Calculated values (PW91, VASP) of the work function and density of states near the Fermi level are tabulated for 10 films with (001) faces. Relaxation of the structures had been done with PBEsol in advance.

| crystal | crystal structure | film | work function (eV) | DOS within 0.2 eV of the Fermi level (states/eV per atom) |
|---|---|---|---|---|
| ScSe(001) | rock salt | 21.6 Å | 3.2 | 0.577 |
| TaC(001) | – | 9 Å, Ta at the surface | 3.5 | 0.314 |
| ScN(001) | rock salt | 13.4 Å | 3.6 | 0.016 |
| W3Mo2(001) | C2/m | 10.0 Å | 3.9 | 0.711 |
| TiNiSi2(001) | Pmmn | 4.8 Å | 3.9 | 0.575 |
| HfSi(001) | Pnma | 13.0 Å | 4.1 | 0.610 |
| W(001) | bcc | 9.5 Å | 4.3 | 0.941 |
| ZnBeHg2(001) | P2_1 | 18.8 Å | 4.5 | 0.312 |
| WGe2(001) | I4/mmm | 12.3 Å | 4.5 | 0.697 |
| WSi2(001) | I4/mmm | 15.7 Å | 4.6 | 0.354 |

The work function of WSi2(001), 4.6 eV, is the largest work function in the table. At the other end stands ScSe(001) with 3.2 eV. Sorting by the work function gives no clear ordering of the density of states near the Fermi level.